Debye temperature and band gap across crystals that contain chlorine

Let me start with what is in the table: 6 crystals that contain chlorine and their Debye temperature and band gap, each value from a GPAW calculation with PBE.

| crystal | structure | elastic Debye temperature (K) | band gap (eV) |
|---|---|---|---|
| BaCl2 | fluorite | 191 | 5.5 |
| KCl | rock salt | 230 | 5.1 |
| NaLi5CdCl8 | Immm | 290 | 4.2 |
| Cs2SnCl6 | Fm-3m | 121 | 2.7 |
| Na3Ag2Cl5 | C2/m | 205 | 2.5 |
| CaCdPCl | Pmm2 | 278 | 0.0 |

There is no obvious connection in this table between the Debye temperature of a crystal and its band gap. Nothing in the table has a band gap above that of BaCl2, 5.5 eV, or below that of CaCdPCl, 0.0 eV.